For 7 films that contain mercury, the electron affinity and band gap were computed at the HISS level with the unnamed code. The table gives the results. The crystal structures had been relaxed with HSE06 before these calculations.

| crystal | crystal structure | film | electron affinity (eV) | band gap (eV) |
|---|---|---|---|---|
| Mg2CdHgTe4(11-20) | P3m1 | 9.2 Å | 3.5 | 2.64 |
| Cd3Hg2SeS4(100) | I-4m2 | 4.2 Å | 3.7 | 2.62 |
| MgHgTe2(110) | I-42d | 13.7 Å | 3.8 | 2.32 |
| AlAgHg2S4(100) | I-42m | 5.8 Å | 3.9 | 3.56 |
| Zn3Hg2Se5(100) | Imm2 | 6.2 Å | 3.9 | 2.50 |
| InHgPSe(11-20) | R3m | 8.4 Å | 4.1 | 2.00 |
| CdHg2Se2S(100) | Cmc2_1 | 19.2 Å | 4.9 | 1.51 |

- Crystals with a larger electron affinity mostly have a smaller band gap.
- An exception appears between AlAgHg2S4(100) (electron affinity 3.9 eV, band gap 3.56 eV) and Cd3Hg2SeS4(100) (electron affinity 3.7 eV, band gap 2.62 eV). The electron affinity is larger for AlAgHg2S4(100), but its band gap is larger.
- The band gap spans from 1.51 eV for CdHg2Se2S(100) to 3.56 eV for AlAgHg2S4(100).